### Mean nearest-neighbour distance and density for a set of crystals of space group P3m1

The following values of mean nearest-neighbour distance and density were calculated for 13 crystals of space group P3m1 with CHGNet 0.3.0+D3(BJ), using the chgnet package. The mean atomic mass is derived from the formula of each crystal and is not a calculated quantity.

```
crystal,mean nearest-neighbour distance (Å),mean atomic mass (u),density (g/cm³)
W2Se3S,2.50,106.11,9.082
WMoSe2S2,2.45,83.64,7.451
Mo2Se3S,2.49,76.81,6.681
GaIn2N3,2.05,56.90,6.638
AlGa2N3,1.92,34.74,5.200
Y2GaN3,2.11,48.26,4.984
Zn2SeS,2.37,60.45,4.758
GaInP2,2.40,61.62,4.586
Ga3AsP2,2.36,57.67,4.585
AlInP2,2.42,50.94,3.786
Al2GaAsP2,2.37,43.43,3.445
SiC,1.88,20.05,3.245
Al2AsP,2.38,39.96,3.113
```

In most cases, a higher density goes with a higher mean atomic mass. AlGa2N3 and Ga3AsP2 run against this tendency: AlGa2N3 has the higher density (5.200 g/cm³ against 4.585 g/cm³), yet its mean atomic mass is lower (34.74 u against 57.67 u).

The lower density of Ga3AsP2 compared with AlGa2N3, despite its heavier atoms, follows from the larger volume per atom: 20.9 Å³ for Ga3AsP2 and 11.1 Å³ for AlGa2N3. Crystals that contain sulfur, 4 in number, average a density of 6.993 g/cm³. The rest average 4.398 g/cm³.